## Crystals that contain nickel compared by density of states near the Fermi level and bulk modulus

Using r2SCAN in VASP, we obtained the density of states near the Fermi level and bulk modulus of 6 crystals that contain nickel. The table shows them.

```
crystal     structure  DOS within 0.2 eV of the Fermi level (states/eV per atom)  bulk modulus (GPa)
AlNiCuIr         Pmmm                                                      0.425              220.89
NiCu3      Cu3Au type                                                      0.491              178.56
CaNi2     cubic Laves                                                      0.862              101.43
CoNi3      Cu3Au type                                                      1.448              225.39
Ni7Cu           Fm-3m                                                      1.103              212.19
NiHg           P4/mmm                                                      0.597              140.27
```

CoNi3 has the highest density of states near the Fermi level, 1.448 states/eV per atom. AlNiCuIr has the lowest density of states near the Fermi level, 0.425 states/eV per atom. Bulk modulus and density of states near the Fermi level vary without a clear pattern across the table.